For 12 crystals of space group Cm, the density, effective electron mass and minimum direct gap were computed with VASP using r2SCAN. The values are collected in the table below.

| crystal | density (g/cm³) | electron mass (mₑ) | minimum direct gap (eV) |
|---|---|---|---|
| La3YO6 | 6.37 | 1.25 | 4.375 |
| MgZn7O8 | 5.33 | 0.22 | 1.531 |
| AlInAsP | 4.25 | 0.15 | 1.567 |
| AlGa2In3Sb6 | 5.36 | 0.03 | 0.299 |
| Si4PbC5 | 5.43 | 0.31 | 1.398 |
| Mg3HgSe2S2 | 4.09 | 0.19 | 1.774 |
| NaLiY2S4 | 3.26 | 0.51 | 2.265 |
| ZnCd3Te2Se2 | 5.61 | 0.09 | 0.953 |
| Li2AsPS6 | 2.41 | 2.39 | 2.111 |
| Ga4As3F3 | 5.01 | 0.11 | 1.321 |
| Mg2Zn3O5 | 4.56 | 0.28 | 2.091 |
| Nb2SnPb3O9 | 7.79 | 0.96 | 1.825 |

Of the crystals listed, La3YO6 has the largest minimum direct gap, at 4.375 eV, and AlGa2In3Sb6 the smallest, at 0.299 eV. Crystals with a larger minimum direct gap tend to have a larger effective electron mass as well.

Counter to this trend, the minimum direct gap of Mg3HgSe2S2 (1.774 eV) is larger than that of Si4PbC5 (1.398 eV), and yet the effective electron mass of Mg3HgSe2S2 (0.19 mₑ) is smaller than that of Si4PbC5 (0.31 mₑ). A mean minimum direct gap of 2.455 eV holds for the 4 crystals that contain oxygen, and one of 1.461 eV for all other entries. The crystals Li2AsPS6 and Mg2Zn3O5 have nearly the same minimum direct gap (2.111 eV and 2.091 eV), yet they differ clearly in effective electron mass, with 2.39 mₑ and 0.28 mₑ.